# Computed degree of spin polarisation near the Fermi level, net spin moment per atom and density of states near the Fermi level of selected crystals that contain oxygen

This table collects calculated degree of spin polarisation near the Fermi level, net spin moment per atom and density of states near the Fermi level for 8 crystals that contain oxygen. The calculations were carried out in GPAW with LDA+U. The crystal structures had already been relaxed with PBE before these calculations were done. The mean atomic mass is fixed by the formula, so it is not one of the calculated results. These results do not show whether all of the crystals can be made in practice, and some of them have only been proposed on paper.

```
crystal,degree of spin polarisation (%),mean atomic mass (u),net moment per atom (μB),DOS within 0.2 eV of the Fermi level (states/eV per atom)
BaCr2Bi2O (P4/mmm),2.86,113,1.1,0.38
LaTiBi2O6 (P3m1),75.38,70,0.1,0.43
MnBiO3 (R3m),100.00,62,0.8,0.12
BaMn2O3 (Cmmm),6.22,49,1.4,0.32
SrMn2O3 (Cmmm),19.71,41,1.5,0.29
Mn2SbAsO6 (R3m),100.00,40,0.8,0.13
LaTiFe2O6 (P3m1),100.00,39,0.9,0.21
TiVO4 (Cmmm),100.00,27,0.2,0.39
```

There is a general tendency for the mean atomic mass to be lower where the degree of spin polarisation near the Fermi level is higher. One exception concerns LaTiBi2O6 and BaMn2O3. The degree of spin polarisation near the Fermi level is higher for LaTiBi2O6 (75.38 %) than for BaMn2O3 (6.22 %), while the mean atomic mass of LaTiBi2O6, at 70 u, is higher than that of BaMn2O3, at 49 u. The 3 crystals that contain titanium have a mean degree of spin polarisation near the Fermi level of 91.79 %, whereas the others have a mean of 45.76 %.